Using MACE 0.3.16 with MACE-MPA-0, we obtained the defect formation energy, outward shift of the neighbours and maximum shift of a host atom of 16 silicon vacancies in crystals that contain silicon, listed below.

<table>
<tr><th>crystal</th><th>crystal structure</th><th>defect</th><th>defect formation energy (eV)</th><th>mean outward shift of neighbours (Å)</th><th>max. shift of a host atom (Å)</th></tr>
<tr><td>ScTaSi2O8</td><td>I-4m2</td><td>Si vacancy (site 1 of 2), cell of 35 atoms</td><td>11.8</td><td>-0.28</td><td>0.74</td></tr>
<tr><td>Si</td><td>diamond</td><td>Si vacancy, cell of 31 atoms</td><td>2.6</td><td>-0.28</td><td>0.28</td></tr>
<tr><td>Si10GeSn</td><td>Cm</td><td>Si vacancy (site 2 of 6), cell of 35 atoms</td><td>1.8</td><td>-0.28</td><td>0.66</td></tr>
<tr><td>Si7Ge</td><td>R3m</td><td>Si vacancy (site 4 of 7), cell of 31 atoms</td><td>2.6</td><td>-0.23</td><td>0.34</td></tr>
<tr><td>LaMg4Si3</td><td>P4/mmm</td><td>Si vacancy (8-fold site), cell of 31 atoms</td><td>1.1</td><td>-0.08</td><td>0.08</td></tr>
<tr><td>Cr3Si</td><td>Pm-3n</td><td>Si vacancy, cell of 31 atoms</td><td>4.0</td><td>-0.05</td><td>0.05</td></tr>
<tr><td>NiCuSi</td><td>half-Heusler</td><td>Si vacancy, cell of 23 atoms</td><td>2.6</td><td>-0.04</td><td>0.05</td></tr>
<tr><td>VNiSi</td><td>half-Heusler</td><td>Si vacancy, cell of 23 atoms</td><td>3.5</td><td>-0.02</td><td>0.05</td></tr>
<tr><td>WSi2</td><td>Immm</td><td>Si vacancy, −0.5% biaxial strain in the (100) plane, cell of 26 atoms</td><td>1.9</td><td>-0.01</td><td>0.10</td></tr>
<tr><td>ThLaPt4Si4</td><td>Cmmm</td><td>Si vacancy (site 2 of 2), cell of 29 atoms</td><td>1.9</td><td>0.00</td><td>0.08</td></tr>
<tr><td>HfSiO4</td><td>I4_1/amd</td><td>Si vacancy, cell of 35 atoms</td><td>14.7</td><td>0.05</td><td>0.09</td></tr>
<tr><td>Si2GeC</td><td>P3m1</td><td>Si vacancy (site 1 of 4), cell of 31 atoms</td><td>0.1</td><td>0.12</td><td>0.39</td></tr>
<tr><td>Si5SnC6</td><td>P3m1</td><td>Si vacancy (site 3 of 5), cell of 47 atoms</td><td>5.6</td><td>0.15</td><td>0.19</td></tr>
<tr><td>SiC</td><td>P6_3mc</td><td>Si vacancy (site 2 of 2), cell of 31 atoms</td><td>6.2</td><td>0.16</td><td>0.20</td></tr>
<tr><td>Hf3Si3N8</td><td>R3</td><td>Si vacancy, cell of 27 atoms</td><td>5.9</td><td>0.32</td><td>0.66</td></tr>
<tr><td>Tl2HgSiTe4</td><td>I-42m</td><td>Si vacancy, cell of 31 atoms</td><td>1.8</td><td>0.67</td><td>0.99</td></tr>
</table>

In this table, the maximum shift of a host atom and the outward shift of the neighbours show no clear relation. The defects are neutral, and their energies refer to atoms exchanged with the pure elements.